Table of distance to the site's neighbours and maximum gap near the Fermi level for point defects in crystals that contain zinc

Below are 14 point defects in crystals that contain zinc with their distance to the site's neighbours and maximum gap near the Fermi level. All values were calculated with PBE using VASP 6.6.1.

| crystal | crystal structure | defect | mean distance to neighbours (Å) | max. gap near the Fermi level (eV) |
|---|---|---|---|---|
| Mn3Zn2O8 | P6_3mc | Al-doped, cell of 26 atoms | 1.817 | 0.626 |
| MgZnF4 | Cmmm | Al-doped, cell of 24 atoms | 1.865 | 4.460 |
| Zn5CdO6 | P3m1 | N-doped, cell of 36 atoms | 1.961 | 0.268 |
| Zn3BeO4 | Cm | 16.7% Cu | 1.987 | 0.641 |
| MgZnO2 | Pm | 6.25% N | 2.025 | 1.026 |
| MgZn2CdO4 | Pm | In-doped, cell of 32 atoms | 2.131 | 0.416 |
| Mg5Zn2O7 | I4/mmm | 10% Ga | 2.182 | 1.026 |
| InGaZnO4 | R3m | Cd-doped, cell of 49 atoms | 2.203 | 0.999 |
| MgZnAl4O8 | Cm | Sn-doped, cell of 28 atoms | 2.231 | 2.008 |
| Mg2ZnCdO4 | P4/mmm | Na-doped, cell of 32 atoms | 2.383 | 0.461 |
| ZnHgC2O6 | R-3 | Ag-doped, cell of 40 atoms | 2.397 | 1.575 |
| Zn3Se2S | Imm2 | 25% Sb | 2.611 | 0.385 |
| ZnCdSeS | P3m1 | Br-doped, cell of 32 atoms | 2.814 | 0.842 |
| MgZnSeS | Pmm2 | I-doped, cell of 32 atoms | 2.905 | 1.824 |

The maximum gap near the Fermi level doesn't follow the distance to the site's neighbours in any obvious pattern across this table. Al-doped MgZnF4 comes out on top for maximum gap near the Fermi level with 4.460 eV, while N-doped Zn5CdO6 sits at the bottom with 0.268 eV.